# Crystals with the rock-salt structure: mean nearest-neighbour distance and density

Calculations with PBE+D3(BJ) in CP2K 2026.2 supply the mean nearest-neighbour distance and density of the 18 crystals with the rock-salt structure shown below. The mean atomic mass given in the table is determined by the composition alone and does not derive from the calculations.

```
crystal  mean nearest-neighbour distance (Å)  density (g/cm³)  mean atomic mass (u)
CaSi                                  2.9936             2.11                  34.1
KF                                    2.6764             2.52                  29.0
CaS                                   2.8275             2.65                  36.1
MgS                                   2.5990             2.67                  28.2
LiF                                   2.0045             2.67                  13.0
NaF                                   2.3248             2.77                  21.0
RbF                                   2.8444             3.77                  52.2
NaI                                   3.1980             3.81                  74.9
NaSb                                  3.0739             4.14                  72.4
BaS                                   3.2085             4.26                  84.7
CsF                                   3.0239             4.56                  76.0
BaSe                                  3.2964             5.01                 108.2
ZnS                                   2.5201             5.05                  48.7
LaTe                                  3.2117             6.68                 133.3
SnAs                                  2.8790             6.74                  96.8
SnSb                                  3.0673             6.92                 120.2
SnBi                                  3.1521             8.69                 163.8
LuN                                   2.3619            11.91                  94.5
```

Crystals with a higher mean atomic mass tend, on the whole, to have a larger mean nearest-neighbour distance as well. Compare LuN and CaSi: the mean atomic mass is higher for LuN (94.5 u against 34.1 u), whereas the mean nearest-neighbour distance of LuN is smaller (2.3619 Å against 2.9936 Å). This does not follow the tendency.